The table lists the bulk modulus, mean nearest-neighbour distance and entropy at 298 K of 15 crystals of space group Im-3m, calculated at the PET-OMAD-S level with UPET.

| crystal | bulk modulus (GPa) | mean nearest-neighbour distance (Å) | entropy at 298 K (J/(K·mol of atoms)) |
|---|---|---|---|
| Al4Ni3Rh | 165.78 | 2.5106 | 26.67 |
| Al4Ni3Pt | 164.61 | 2.5337 | 29.32 |
| RuOs3Si4 | 275.85 | 2.5366 | 26.43 |
| Al4CoRu3 | 200.26 | 2.5476 | 24.03 |
| Al4NiRh3 | 183.09 | 2.5546 | 25.92 |
| Ti4Be3Ru | 144.39 | 2.5664 | 21.81 |
| Al4Ru3Os | 213.24 | 2.5800 | 25.86 |
| Li3ScPd4 | 90.31 | 2.6289 | 30.45 |
| ScAl3Ir4 | 215.02 | 2.6315 | 27.73 |
| Sc4Cu3Ag | 89.74 | 2.8215 | 37.86 |
| Mg4AgAu3 | 81.02 | 2.8223 | 39.41 |
| Nb7Au | 164.00 | 2.8250 | 36.22 |
| Mg3CdAg4 | 72.93 | 2.8467 | 39.57 |
| Y4CuIr3 | 117.68 | 2.9365 | 40.41 |
| YSc3Ag4 | 80.05 | 2.9746 | 41.99 |

The highest entropy at 298 K in the table, 41.99 J/(K·mol of atoms), belongs to YSc3Ag4, and the lowest, 21.81 J/(K·mol of atoms), to Ti4Be3Ru. The entropy at 298 K generally follows the mean nearest-neighbour distance, being higher in crystals whose mean nearest-neighbour distance is larger.

One departure from the trend concerns Ti4Be3Ru and Al4Ni3Rh: the mean nearest-neighbour distance of Ti4Be3Ru is larger (2.5664 Å versus 2.5106 Å), yet its entropy at 298 K (21.81 J/(K·mol of atoms)) is lower than that of Al4Ni3Rh (26.67 J/(K·mol of atoms)). A comparable exception arises for Al4Ru3Os and Al4Ni3Pt. The larger mean nearest-neighbour distance belongs to Al4Ru3Os (2.5800 Å, compared with 2.5337 Å for Al4Ni3Pt), but the entropy at 298 K of Al4Ru3Os, 25.86 J/(K·mol of atoms), is lower than that of Al4Ni3Pt, 29.32 J/(K·mol of atoms).